Calculated effective hole mass and effective electron mass of crystals that contain gallium

We consider 14 crystals that contain gallium. Their effective hole mass and effective electron mass were calculated at the GLLB-SC level with GPAW 26.7.0 and are listed in the table. The geometries were taken from a preceding relaxation with PBE+D3(BJ). The column for the mean atomic mass is derived from the formula rather than from the calculations.

| crystal | mean atomic mass (u) | hole mass (mₑ) | electron mass (mₑ) |
|---|---|---|---|
| Ga2TeSe (Cm) | 87 | 0.35 | 0.221 |
| GaInTeSe (Cm) | 98 | 0.22 | 0.138 |
| GaIn3Se3S (P3m1) | 85 | 0.24 | 0.124 |
| GaInSe2 (P6_3mc) | 86 | 0.21 | 0.112 |
| Ga2TeSe (P3m1) | 87 | 0.19 | 0.109 |
| GaInSeS (P3m1) | 74 | 0.33 | 0.153 |
| GaInSe2 (Cm) | 86 | 0.23 | 0.119 |
| Ga2TeSe (P-6m2) | 87 | 0.14 | 0.090 |
| Ga2In6Se5S3 (P3m1) | 82 | 0.28 | 0.131 |
| GaSe (P6_3mc) | 74 | 0.27 | 0.131 |
| GaS (P6_3/mmc) | 51 | 0.47 | 0.570 |
| Ga2SeS (P-6m2) | 63 | 0.37 | 0.193 |
| Ga4Se3S (P-6m2) | 68 | 0.32 | 0.207 |
| GaSe (P-6m2) | 74 | 0.26 | 0.130 |

A larger effective electron mass is mostly accompanied by a larger effective hole mass in this set, though not in every case. Compared with GaSe (P-6m2), GaInTeSe has a larger effective electron mass (0.138 mₑ versus 0.130 mₑ) but an effective hole mass that is smaller (0.22 mₑ versus 0.26 mₑ), contrary to the general tendency. The values of the effective electron mass span a range between Ga2TeSe (P-6m2), at 0.090 mₑ, and GaS, at 0.570 mₑ.